The table below contains 12 films with (100) faces, together with their ionisation energy and minimum direct gap as calculated in GPAW with local orbitals with PBEsol.

| crystal | crystal structure | film | ionisation energy (eV) | minimum direct gap (eV) |
|---|---|---|---|---|
| Al3Sb2P(100) | Imm2 | 10.5 Å | 5.01 | 0.82 |
| In2Te5(100) | I4/m | 12.0 Å | 5.14 | 0.97 |
| MgAs2O6(100) | P4_2/mnm | 6.7 Å | 8.27 | 2.04 |
| SiO2(100) | P2_1 | 4.4 Å | 8.10 | 5.92 |
| ZnO(100) | P4_2/mnm | 5.5 Å | 5.53 | 1.41 |
| TiO2(100) | I4_1/amd | 7.5 Å | 7.26 | 2.71 |
| ZrTiO4(100) | C2/m | 12.1 Å | 7.43 | 3.02 |
| MgTa2O6(100) | P4_2/mnm | 7.1 Å | 8.05 | 3.10 |
| LiGaS2(100) | Pna2_1 | 9.8 Å | 5.92 | 2.43 |
| LiSbTe2(100) | P-42_1m | 7.3 Å | 4.92 | 1.01 |
| HfO2(100) | Pca2_1 | 5.2 Å | 7.49 | 3.86 |
| NbCo2SbS2(100) | Pmn2_1 | 3.6 Å | 4.73 | 0.30 |

Crystals with a higher ionisation energy tend to have a larger minimum direct gap as well. One exception concerns MgAs2O6(100) and ZrTiO4(100). The ionisation energy is higher for MgAs2O6(100) (8.27 eV) than for ZrTiO4(100) (7.43 eV), while the minimum direct gap of MgAs2O6(100), at 2.04 eV, is smaller than that of ZrTiO4(100), at 3.02 eV. Among these crystals, the ionisation energy of MgAs2O6(100) is the highest, at 8.27 eV. That of NbCo2SbS2(100) is the lowest, at 4.73 eV.